# Crystals of space group Cmmm: effective hole mass and band gap

With PBE in CP2K 2026.2, the effective hole mass and band gap were calculated for 10 crystals of space group Cmmm. The table collects the results. Of the listed quantities, only the mean atomic mass is not a calculated result, since the formula fixes it.

```
crystal     hole mass (mₑ)  band gap (eV)  mean atomic mass (u)
Sr2Br2O               1.47            3.2                  70.2
Hf3SnO8               1.86            2.7                  65.2
YNbO4                 2.31            2.2                  41.0
LiTa2AgO6             0.97            1.8                  57.3
Zr2HfSn3O9            0.41            1.8                  57.4
YSc2Al3O9             0.72            1.6                  26.9
Nb2WO8                1.92            1.1                  45.2
Sc3InN4               0.44            0.8                  38.2
VInO4                 2.02            0.5                  38.3
Mg5ZnSe6              0.49            0.5                  55.1
```

At the top end of the effective hole mass range stands YNbO4 with 2.31 mₑ. The bottom end is Zr2HfSn3O9 with 0.41 mₑ. Between effective hole mass and band gap there is no evident trend across the listed crystals.

Calculations of this kind do not show whether all of these crystals can be made. Some of them exist only on paper.